## Comparison of outward shift of the neighbours and maximum shift of a host atom across cadmium vacancies

Listed below are the outward shift of the neighbours and maximum shift of a host atom of 18 cadmium vacancies. None of the values is taken from experiment: each was calculated with Stillinger-Weber, with LAMMPS used for the runs.

| crystal | crystal structure | defect | mean outward shift of neighbours (Å) | max. shift of a host atom (Å) |
|---|---|---|---|---|
| ZnCd4Te5 | R3m | Cd vacancy (site 4 of 4), cell of 29 atoms | -0.55 | 0.555 |
| Cd6SeS5 | Cm | Cd vacancy (site 4 of 6), cell of 23 atoms | -0.14 | 0.352 |
| HgCdTe2 | P3m1 | Cd vacancy, cell of 35 atoms | -0.58 | 0.647 |
| ZnCdTeSe | R3m | Cd vacancy, cell of 27 atoms | 0.01 | 0.011 |
| Zn2CdHgS4 | R3m | Cd vacancy, cell of 31 atoms | -0.26 | 0.413 |
| Zn3Cd3Se2S4 | P3m1 | Cd vacancy (site 3 of 3), cell of 35 atoms | -0.34 | 0.441 |
| Cd4Se3S | Cm | Cd vacancy (site 1 of 4), cell of 31 atoms | 0.01 | 0.050 |
| Zn4Cd2Te3S3 | Cm | Cd vacancy (next to 2 S and 2 Te), cell of 35 atoms | -0.18 | 0.455 |
| Cd5HgSeS5 | P31m | Cd vacancy (next to 4 S), cell of 35 atoms | 0.01 | 0.015 |
| Cd2HgS3 | P3m1 | Cd vacancy (site 2 of 2), cell of 23 atoms | 0.00 | 0.004 |
| ZnCd3S4 | P-42m | Cd vacancy (site 2 of 2), −0.5% biaxial strain in the (001) plane, cell of 31 atoms | -0.46 | 0.464 |
| Cd3HgSeS3 | P3m1 | Cd vacancy (next to 4 S), cell of 31 atoms | 0.02 | 0.021 |
| Cd4HgTe4Se | Imm2 | Cd vacancy (next to 1 Se and 3 Te), cell of 29 atoms | -0.35 | 0.565 |
| Zn2Cd4Se3S3 | P3m1 | Cd vacancy (site 3 of 4), cell of 35 atoms | -0.29 | 0.426 |
| Zn2Cd3TeSe4 | Imm2 | Cd vacancy (next to 2 Se and 2 Te), cell of 29 atoms | -0.17 | 0.429 |
| Zn2CdSe3 | P3m1 | Cd vacancy (site 1 of 2), cell of 47 atoms | -0.29 | 0.413 |
| ZnCd2Te3 | P3m1 | Cd vacancy (site 1 of 2), cell of 23 atoms | -0.54 | 0.562 |
| CdHg3Te4 | P-43m | Cd vacancy, cell of 31 atoms | -0.59 | 0.594 |

At one end of the range lies the Cd vacancy in HgCdTe2, whose maximum shift of a host atom of 0.647 Å is the largest in the table. At the other end lies the Cd vacancy in Cd2HgS3, with 0.004 Å. The outward shift of the neighbours and the maximum shift of a host atom are seen to move in opposite directions in most cases, so that crystals with a larger outward shift of the neighbours tend to show a smaller maximum shift of a host atom. If the Cd vacancy in Cd3HgSeS3 is compared with the Cd vacancy in Cd2HgS3, the tendency is seen to be reversed. The outward shift of the neighbours of the Cd vacancy in Cd3HgSeS3 (0.02 Å) is larger than that of the Cd vacancy in Cd2HgS3 (0.00 Å), whereas its maximum shift of a host atom (0.021 Å) is larger than that of the Cd vacancy in Cd2HgS3 (0.004 Å). The 8 crystals that contain tellurium have a mean maximum shift of a host atom of 0.477 Å, whereas the mean for the others is 0.260 Å.